**Results for crystals with the bcc structure: Young's modulus and volume per atom**

Calculations with SevenNet-0 in SevenNet give the Young's modulus and volume per atom for each of the 7 crystals with the bcc structure in the table.

| crystal | Young's modulus (GPa) | volume per atom (Å³) |
|---|---|---|
| Fe | 139.7 | 11.52 |
| W | 90.9 | 16.23 |
| Mo | 46.9 | 15.89 |
| Ta | 31.8 | 18.30 |
| Li | 13.9 | 20.14 |
| Na | 6.0 | 37.17 |
| K | 5.4 | 75.75 |

No crystal in the table has a volume per atom above that of K, which is 75.75 Å³, and none has one below that of Fe, which is 11.52 Å³. As a tendency, a higher Young's modulus goes with a smaller volume per atom. A few crystals may depart from it. Compare W with Mo: the Young's modulus is higher for W (90.9 GPa) than for Mo (46.9 GPa), while the volume per atom of W (16.23 Å³) is larger than that of Mo (15.89 Å³). This is an exception to the tendency.